### A survey of Debye temperature, maximum zone-centre phonon frequency without LO shift and elastic constant C13 in crystals that contain molybdenum

All entries in the table below, the Debye temperature, maximum zone-centre phonon frequency without LO shift and elastic constant C13 of 15 crystals that contain molybdenum, are results of calculations with SevenNet-l3i5 performed in SevenNet 0.13.0.

```
crystal,structure,elastic Debye temperature (K),"max. phonon at Γ, no LO shift (cm⁻¹)",C13 (GPa)
VMoN2,P3m1,636.02,683,202.08
TiMo2B6,R-3m,601.62,822,212.98
W2MoO9,P-3m1,595.01,994,173.66
Ti3Al2Mo3C4,P3m1,527.07,653,141.78
TiMoN,I4_1md,512.26,572,143.09
TiMoC,P3m1,498.61,619,167.95
CrMoC,P3m1,463.28,632,217.31
HfMo2N3,P-3m1,461.14,540,281.94
VMoC,R3m,429.69,612,180.36
VCo2MoSi2,P-4m2,381.58,396,159.76
TaNb2Co7Mo3,R3m,379.37,354,178.52
HfMoC,P3m1,372.95,555,173.82
Ta3Mo3C2N,P3,368.49,522,203.12
Co2NiMoSi8,R3m,347.11,440,140.18
V3Mo,P4/mmm,339.58,224,157.04
```

- Crystals with a higher Debye temperature mostly show a higher maximum zone-centre phonon frequency without LO shift too, even if a few do not follow this pattern.
- A counterexample is provided by VMoN2 and W2MoO9. With a Debye temperature of 636.02 K, VMoN2 lies above W2MoO9 at 595.01 K, but its maximum zone-centre phonon frequency without LO shift, at 683 cm⁻¹, is lower than the 994 cm⁻¹ found for W2MoO9.
- For the 3 crystals that contain cobalt, the Debye temperature averages 369.35 K. The other crystals in the table average 483.81 K.
- In this set, no crystal exceeds VMoN2 in Debye temperature (636.02 K), and none falls below V3Mo (339.58 K).